Here we compare electronic permittivity, birefringence and minimum direct gap for 6 crystals of three elements. The values come from calculations with AM05, run in VASP 6.6.1. The geometry was not relaxed here. That step used PBE beforehand. The formula fixes the mean atomic mass. It is not an output of the calculations.

\begin{tabular}{lrrrrr}
\hline
crystal & structure & electronic relative permittivity & mean atomic mass (u) & birefringence, extraordinary less ordinary index & minimum direct gap (eV) \\
\hline
KZnF3 & cubic perovskite & 2.36 & 32 & 0.000 & 5.2 \\
AlBN2 & P3m1 & 4.95 & 16 & -0.002 & 4.9 \\
ScAlN2 & P3m1 & 5.91 & 25 & -0.004 & 3.2 \\
GaAlN2 & P3m1 & 5.17 & 31 & 0.042 & 2.7 \\
AlGa2N3 & P6\_3mc & 5.41 & 35 & 0.036 & 2.4 \\
ScGa2N3 & P6\_3mc & 6.42 & 38 & -0.022 & 2.1 \\
\hline
\end{tabular}

Of all the crystals here, ScGa2N3 has the highest electronic permittivity. Its value is 6.42. The lowest electronic permittivity is that of KZnF3, 2.36. Minimum direct gap and electronic permittivity tend to move in opposite directions. Where the minimum direct gap is larger, the electronic permittivity is mostly lower. One exception is ScAlN2 compared with GaAlN2. The minimum direct gap of ScAlN2 is larger (3.2 eV against 2.7 eV). Its electronic permittivity, 5.91, is still higher than the 5.17 of GaAlN2. Split the table in two. The 3 crystals that contain gallium average 5.67 in electronic permittivity, the others 4.41.